### Crystals that contain indium: densities of states near the Fermi level

For this exercise we computed the densities of states near the Fermi level of 9 crystals that contain indium with PW91, using FLEUR MaX-R8.1, and collected the results in the following table. The structures entering these calculations come from an earlier relaxation with PBEsol. The column with the mean atomic mass is derived from the formula and does not come from the calculations.

| crystal | structure | mean atomic mass (u) | DOS within 0.2 eV of the Fermi level (states/eV per atom) |
|---|---|---|---|
| InAu3 | Pmmn | 176.43 | 0.31 |
| In2AgSn2 | I4mm | 114.99 | 0.45 |
| In2Ag | I4/mcm | 112.50 | 0.39 |
| In2Ag3Au3 | P-6m2 | 143.02 | 0.35 |
| In2Cu | I4/mcm | 97.73 | 0.36 |
| LuMgIn3Tl3 | P-4m2 | 144.61 | 0.51 |
| In3Bi | Fm-3m | 138.36 | 0.54 |
| InC | P6_3/mmc | 63.42 | 0.45 |
| In3Au2Sb | R3m | 143.36 | 0.37 |

For this set of crystals, the mean atomic mass neither rises nor falls in any recognisable way with the density of states near the Fermi level. If we split the table into the 3 crystals that contain gold and the remaining ones, the mean density of states near the Fermi level is 0.34 states/eV per atom for the first group and 0.45 states/eV per atom for the second.